Ionisation energy, surface energy and mean nearest-neighbour distance for a set of films with (10-10) faces

We calculated the ionisation energy, surface energy and mean nearest-neighbour distance of 17 films with (10-10) faces with PBE. The calculations used VASP. The table gives the results.

```
crystal	crystal structure	film	ionisation energy (eV)	surface energy (J/m²)	mean nearest-neighbour distance (Å)
CdSe(10-10)	wurtzite	7.6 Å	5.723	0.232	2.6114
Zn2SeS(10-10)	P6_3mc	6.8 Å	5.630	0.375	2.3184
GaN(10-10)	wurtzite	11.2 Å	5.662	1.558	1.9107
ZnO(10-10)	wurtzite	14.2 Å	5.815	0.859	1.9579
AlSb(10-10)	wurtzite	3.8 Å	5.218	0.417	2.6551
InAs(10-10)	wurtzite	7.6 Å	4.929	0.372	2.6345
CdSn2Te3(10-10)	P-3m1	3.9 Å	4.552	0.288	2.8768
ScAl2Ga3N6(10-10)	P31m	14.6 Å	5.908	1.857	1.9088
MgO(10-10)	P6_3/mmc	12.2 Å	5.239	1.073	2.0082
Rb2SnF6(10-10)	P-3m1	10.7 Å	7.436	0.157	2.2106
Na2MgPb(10-10)	P6_3/mmc	4.5 Å	2.652	0.407	2.9554
InN(10-10)	wurtzite	12.4 Å	5.141	1.188	2.1345
ZnS(10-10)	wurtzite	6.7 Å	6.016	0.359	2.2725
BN(10-10)	wurtzite	11.1 Å	6.416	1.947	1.5156
ScInO3(10-10)	P6_3/mmc	12.0 Å	5.417	1.054	2.0842
InSb(10-10)	wurtzite	16.2 Å	4.511	0.312	2.8495
Mg4PBr5(10-10)	P-62m	13.6 Å	5.616	0.077	2.5549
```

In most cases, a higher ionisation energy goes with a smaller mean nearest-neighbour distance. Compare CdSe(10-10) with MgO(10-10). The ionisation energy of CdSe(10-10) is higher, at 5.723 eV against 5.239 eV. But its mean nearest-neighbour distance is larger, at 2.6114 Å against 2.0082 Å. Likewise, Rb2SnF6(10-10) has a higher ionisation energy than GaN(10-10) (7.436 eV vs. 5.662 eV) but a larger mean nearest-neighbour distance (2.2106 Å vs. 1.9107 Å). For the 3 crystals that contain magnesium, the ionisation energy averages 4.502 eV. The remaining crystals average 5.598 eV.